Listed below are 8 crystals that contain aluminium with their volume per atom, maximum zone-centre phonon frequency without LO shift, density and minimum optical phonon frequency, as computed with MACE-MPA-0 in MACE.

| crystal | volume per atom (Å³) | max. phonon at Γ, no LO shift (cm⁻¹) | density (g/cm³) | min. optical phonon at Γ (cm⁻¹) |
|---|---|---|---|---|
| YScAlN3 (Imm2) | 11.72 | 587.0 | 4.79 | −262.3 |
| Ti2AlCo (P4/mmm) | 14.42 | 390.8 | 5.23 | 74.4 |
| LaTa2AlO8 (C2) | 13.55 | 794.0 | 6.70 | 82.7 |
| BaZrAl2O6 (P2_1/m) | 14.72 | 842.9 | 4.27 | −216.8 |
| NbAlO4 (P2_1) | 10.20 | 798.3 | 4.99 | 117.9 |
| La3Al2RuO9 (Cmmm) | 11.60 | 743.2 | 6.83 | −83.1 |
| Ti2AlBiO6 (P4/mmm) | 12.37 | 675.3 | 5.74 | −202.8 |
| TiAlNi2 (Heusler) | 12.71 | 289.3 | 6.28 | 132.7 |

BaZrAl2O6 has the largest volume per atom in the table, 14.72 Å³. The smallest value, 10.20 Å³, belongs to NbAlO4. Among the crystals listed, the density gives no clear indication of the volume per atom. Mean atomic mass in u, divided by volume per atom in Å³ and multiplied by 1.6605, gives the density in g/cm³.

A negative entry in the phonon table represents an imaginary frequency, and the structure in this form is therefore not stable.